# Table of band gap, effective hole mass and effective electron mass for crystals that contain magnesium

I calculated the band gap, effective hole mass and effective electron mass of 8 crystals that contain magnesium with PBE, using VASP 6.6.1, and collected the results in the following table. The mean atomic mass followed from the formula and was therefore not one of the calculated results.

```
crystal,structure,band gap (eV),mean atomic mass (u),hole mass (mₑ),electron mass (mₑ)
Mg3ZnO4,Pmmm,2.785,25,1.532,0.30
MgZnTeSe,P3m1,0.472,74,0.341,0.10
Mg6Te2SeS3,P3m1,1.393,48,0.498,0.23
Mg4Zn3O7,Imm2,2.085,29,2.157,0.27
MgZnSnO4,Pmc2_1,1.570,39,3.037,0.22
MgIn4CdS8,F-43m,1.361,61,1.167,0.13
Mg3Zn3Se5S,Cm,1.615,58,0.363,0.14
Mg6ZnGeSe8,C2/m,0.641,57,0.667,0.25
```

The largest effective electron mass in the table was found for Mg3ZnO4, at 0.30 mₑ, while the smallest effective electron mass was that of MgZnTeSe, at 0.10 mₑ. I found that a larger effective electron mass usually went together with a lower mean atomic mass. This did not hold for Mg6ZnGeSe8 and MgZnSnO4. The effective electron mass of Mg6ZnGeSe8 was larger, 0.25 mₑ against 0.22 mₑ, yet its mean atomic mass was higher, 57 u against 39 u.